Calculated band gap and maximum zone-centre phonon frequency without LO shift of crystals that contain antimony

The following table gives calculated values of band gap and maximum zone-centre phonon frequency without LO shift for 13 crystals that contain antimony. All values were obtained with r2SCAN in VASP.

```
crystal,band gap (eV),"max. phonon at Γ, no LO shift (cm⁻¹)"
AlIn2Sb3 (Imm2),0.62,303.3
InSbTe2 (R-3m),0.00,123.8
SbSe3 (P4/mmm),0.00,116.2
GaBSbP (R3m),0.88,689.0
SrHfSb2Se2 (P4mm),0.00,180.3
Ca4Sb2O (I4/mmm),1.27,351.6
In4Sb2AsP (P3m1),0.00,301.2
Th2SbN2 (I4/mmm),0.00,557.1
Al2GaSb2As (Imm2),0.82,350.8
SiSb2O7 (P6_3/m),2.56,1023.9
AlGaIn2Sb4 (P-4m2),0.43,317.7
GaInSb2 (R3m),0.00,208.2
Al2InSb3 (Imm2),1.26,311.0
```

A larger band gap is, for the most part, accompanied by a higher maximum zone-centre phonon frequency without LO shift. AlIn2Sb3 departs from this trend. Its band gap is larger than that of Th2SbN2 (0.62 eV against 0.00 eV), yet its maximum zone-centre phonon frequency without LO shift is lower (303.3 cm⁻¹ against 557.1 cm⁻¹).